The data cover 10 crystals that contain boron. For each one the table gives the formation energy and mean nearest-neighbour distance. We calculated them with LDA, using CP2K.

```
crystal              formation energy (eV/atom)  mean nearest-neighbour distance (Å)
Al3In2BN6 (Cm)                            -1.00                                 1.82
GaB2N3 (C2/m)                             -0.94                                 1.49
Ti2AlB6 (R-3m)                            -0.77                                 1.92
Al2GaB3P3N3 (P-62m)                       -0.46                                 1.81
GaB3P4 (P-43m)                            -0.25                                 2.03
In4B2As3P3 (Cm)                           -0.02                                 2.19
BSbP2 (P-3m1)                              0.05                                 2.10
AlBP2 (Pmma)                               0.16                                 1.95
AlBSbAs (Pc)                               0.17                                 2.23
AlBSbAs (P3m1)                             0.34                                 2.30
```

In most cases, the mean nearest-neighbour distance is larger where the formation energy is higher. This is a tendency, not a rule. Compare AlBP2 and In4B2As3P3. AlBP2 has the higher formation energy, 0.16 eV/atom against -0.02 eV/atom. But its mean nearest-neighbour distance is smaller, 1.95 Å against 2.19 Å. AlBSbAs (P3m1) has the largest mean nearest-neighbour distance in the table, 2.30 Å. GaB2N3 has the smallest mean nearest-neighbour distance, 1.49 Å.